Here are 13 point defects in crystals that contain germanium, each with its defect formation energy and gap between filled and empty levels. The numbers come from calculations with r2SCAN, run in GPAW.

\begin{tabular}{lrrrr}
\hline
crystal & crystal structure & defect & defect formation energy (eV) & gap between filled and empty levels (eV) \\
\hline
Si5Ge7 & Pm & Ge vacancy (site 5 of 7), cell of 23 atoms & 3.22 & 0.0 \\
Ge3Sn3N8 & P-6 & N vacancy (next to 2 Ge and 1 Sn), cell of 27 atoms & 1.89 & 0.0 \\
Si3Ge5 & P3m1 & Kr interstitial, cell of 33 atoms & 6.20 & 0.1 \\
Si5GeN8 & Pm & Kr interstitial, cell of 29 atoms & 4.94 & 4.7 \\
Si3Ge3N8 & P31c & Si vacancy, cell of 27 atoms & 11.65 & 0.5 \\
Mg2TiGeO6 & R3 & Ge-on-Mg antisite (site 2 of 2), cell of 40 atoms & 5.46 & 1.4 \\
ZnGeN2 & R3m & Ge-on-Zn antisite, cell of 28 atoms & 1.56 & 0.0 \\
Ru4Si3Ge & R3 & Ru-on-Ge antisite, cell of 32 atoms & 2.23 & 0.0 \\
Si10GeSn & Cm & Si vacancy (site 1 of 10), cell of 35 atoms & 2.72 & 0.0 \\
Si5Ge2 & R3m & Ge vacancy (site 1 of 4), cell of 41 atoms & 3.12 & 0.0 \\
Si6Ge & R3m & Ge vacancy (site 1 of 2), cell of 41 atoms & 3.67 & 0.0 \\
SiGeO4 & C222\_1 & Si vacancy, cell of 23 atoms & 15.33 & 1.7 \\
Si3Ge4Sn3 & R3m & Ge-on-Si antisite (next to 1 Ge and 3 Si), cell of 30 atoms & -0.13 & 0.0 \\
\hline
\end{tabular}

The defect formation energy spans a range from -0.13 eV for the Ge-on-Si antisite in Si3Ge4Sn3 to 15.33 eV for the Si vacancy in SiGeO4. The defect formation energy and the gap between filled and empty levels mostly move together. A higher defect formation energy usually comes with a larger gap between filled and empty levels.

Compare the Si vacancy in Si3Ge3N8 with the Kr interstitial in Si5GeN8. The defect formation energy is 11.65 eV for the Si vacancy in Si3Ge3N8 and 4.94 eV for the Kr interstitial in Si5GeN8. The gap between filled and empty levels is 0.5 eV for the Si vacancy in Si3Ge3N8 and 4.7 eV for the Kr interstitial in Si5GeN8. So the Si vacancy in Si3Ge3N8 has the higher defect formation energy but the smaller gap between filled and empty levels. On average, the defect formation energy is 1.49 eV for the 3 crystals that contain tin. For the rest, it is 5.74 eV. The defects carry no charge. Their energies refer to atoms exchanged with the pure elements.